Data: electron affinity, ionisation energy and minimum direct gap of sheets that contain bromine

Below are electron affinity, ionisation energy and minimum direct gap for 7 sheets that contain bromine. The values were computed with HSE06, using VASP 6.6.1. All crystal structures come from a prior relaxation with PBE+D3(BJ).

```
crystal           form  electron affinity (eV)  ionisation energy (eV)  minimum direct gap (eV)
TiBrN     single layer                   5.310                    6.93                     1.62
GaCuBr4       3 layers                   4.726                    6.30                     1.64
Nb3Br8        2 layers                   4.294                    4.61                     0.33
SbBr3     single layer                   4.047                    7.24                     3.39
NbSe2Br2      2 layers                   3.887                    5.76                     1.89
AuBr          3 layers                   3.423                    6.03                     2.61
Mg2BrCl3      2 layers                   1.980                    8.74                     6.76
```

The minimum direct gap of Mg2BrCl3, 6.76 eV, is the largest in the table. That of Nb3Br8, 0.33 eV, is the smallest. In most cases, the larger the minimum direct gap, the smaller the electron affinity. The tendency does not hold for TiBrN and Nb3Br8. Although the minimum direct gap of TiBrN (1.62 eV) is larger than that of Nb3Br8 (0.33 eV), its electron affinity (5.310 eV) is larger than that of Nb3Br8 (4.294 eV).